The values in the table come from r2SCAN calculations in VASP and give the density of states near the Fermi level and maximum zone-centre phonon frequency without LO shift of 7 crystals of three elements.

| crystal | structure | DOS within 0.2 eV of the Fermi level (states/eV per atom) | max. phonon at Γ, no LO shift (cm⁻¹) |
|---|---|---|---|
| NbCoSb | half-Heusler | 1.3 | 226 |
| Ga2SbAs3 | P3m1 | 0.3 | 277 |
| ScNi2Ge2 | I4/mmm | 0.7 | 277 |
| ZrHfSi2 | P4/mmm | 0.2 | 355 |
| Al3AsN2 | I-4m2 | 0.0 | 640 |
| TiTaC2 | Pmmn | 0.3 | 670 |
| GaMoO4 | Cmmm | 0.2 | 833 |

The density of states near the Fermi level is highest for NbCoSb, at 1.3 states/eV per atom, and lowest for Al3AsN2, at 0.0 states/eV per atom. Where the density of states near the Fermi level is higher, the maximum zone-centre phonon frequency without LO shift is mostly lower. An exception is TiTaC2: its density of states near the Fermi level of 0.3 states/eV per atom is higher than that of ZrHfSi2 (0.2 states/eV per atom), while its maximum zone-centre phonon frequency without LO shift of 670 cm⁻¹ is higher than that of ZrHfSi2 (355 cm⁻¹).